Electron affinity, ionisation energy and band gap across single layers

For 7 single layers, the electron affinity, ionisation energy and band gap given below were calculated at the SCAN level using VASP. The crystal structures had been relaxed beforehand with PBE.

| crystal | electron affinity (eV) | ionisation energy (eV) | band gap (eV) |
|---|---|---|---|
| CdSnCl6 | 4.969 | 8.4 | 3.409 |
| CdGeCl6 | 5.245 | 8.1 | 2.904 |
| CdSiCl6 | 3.676 | 8.0 | 4.303 |
| In2S3 | 5.848 | 7.2 | 1.396 |
| SnSeS | 5.324 | 6.5 | 1.180 |
| CdO | 4.191 | 4.4 | 0.233 |
| Ge4Te3Se | 3.527 | 4.4 | 0.896 |

The largest band gap in the table belongs to CdSiCl6 (4.303 eV). The smallest belongs to CdO (0.233 eV). As a rule, though not without exception, the crystals with a larger band gap also show a higher ionisation energy. The tendency does not hold for CdSiCl6 compared with CdSnCl6. Although the band gap of CdSiCl6 is larger, 4.303 eV as opposed to 3.409 eV, its ionisation energy of 8.0 eV is lower than the 8.4 eV of CdSnCl6. The 3 crystals that contain chlorine have a mean band gap of 3.539 eV, compared with 0.926 eV for the rest.